Calculations with PET-MAD-S 1.6 in UPET supplied the lattice parameter c, density, volume per atom and formation energy shown here for 16 crystals with the wurtzite structure.

```
crystal  c (Å)  density (g/cm³)  volume per atom (Å³)  formation energy (eV/atom)
GaN       5.19              6.1                11.371                      −0.677
WN        6.27             13.9                11.844                      −0.160
GeC       5.31              5.9                11.925                       0.359
WC        5.95             13.0                12.541                       0.424
TaN       6.08             12.6                12.854                      −0.927
NbN       6.10              6.8                13.081                      −0.923
BAs       5.57              5.2                13.721                      −0.083
WP        8.09             11.0                16.220                       0.166
WAs       8.76             12.5                17.245                       0.494
CuSe      6.49              5.9                20.082                      −0.183
GaP       6.34              4.1                20.238                      −0.513
GaAs      6.61              5.3                22.838                      −0.432
InSi      7.60              4.4                26.813                       0.472
GaSb      7.14              5.5                28.915                      −0.225
HgSe      7.20              7.8                29.808                      −0.258
LaTe      9.12              4.8                45.830                      −1.261
```

Values of volume per atom range from 11.371 Å³ for GaN up to 45.830 Å³ for LaTe. Crystals with a larger lattice parameter c mostly have a larger volume per atom as well, though not without exceptions.

Consider WN and BAs. Although the lattice parameter c of WN is larger (6.27 Å against 5.57 Å), its volume per atom is smaller: 11.844 Å³ against 13.721 Å³. Also against the trend: WP has a larger lattice parameter c than GaAs (8.09 Å vs. 6.61 Å) but a smaller volume per atom (16.220 Å³ vs. 22.838 Å³). Crystals that contain nitrogen, 4 in all, reach a mean volume per atom of 12.287 Å³. The remaining ones come to 22.181 Å³.